Calculated formation energy and band gap of crystals that contain scandium

The entries in the table are the formation energy and band gap of 11 crystals that contain scandium, computed with PBEsol in Quantum ESPRESSO. The column with the mean atomic mass is taken from the formula of each crystal rather than computed.

```
crystal,structure,mean atomic mass (u),formation energy (eV/atom),band gap (eV)
Y2Sc2AlInN6,P2/m,41,-1.37,0.719
ScVB2,P2_1/m,29,-0.57,0.000
ScAl2InS6,Cm,41,-1.13,1.414
Sc2Ga3In3O12,R3,42,-2.22,2.502
Sc2Ga3BiN6,P3m1,49,-0.59,0.593
ScPb3S4,Pm-3m,99,-0.74,0.000
ScGa2InB4N8,C2,28,-0.77,2.486
Y6ScGaN8,P2/m,48,-1.63,0.239
Mg3ScGaO6,R3m,26,-2.74,2.743
Y3Sc2In3O12,R3,45,-2.88,3.004
ScVSi2,Pmc2_1,38,-0.61,0.000
```

The formation energy ranges from -2.88 eV/atom for Y3Sc2In3O12 to -0.57 eV/atom for ScVB2. There is a general tendency in the table for the formation energy to be lower when the band gap is larger. ScGa2InB4N8 and Y6ScGaN8 go against this trend. ScGa2InB4N8 has the larger band gap of the two (2.486 eV against 0.239 eV), yet its formation energy, -0.77 eV/atom, is higher than that of Y6ScGaN8, -1.63 eV/atom.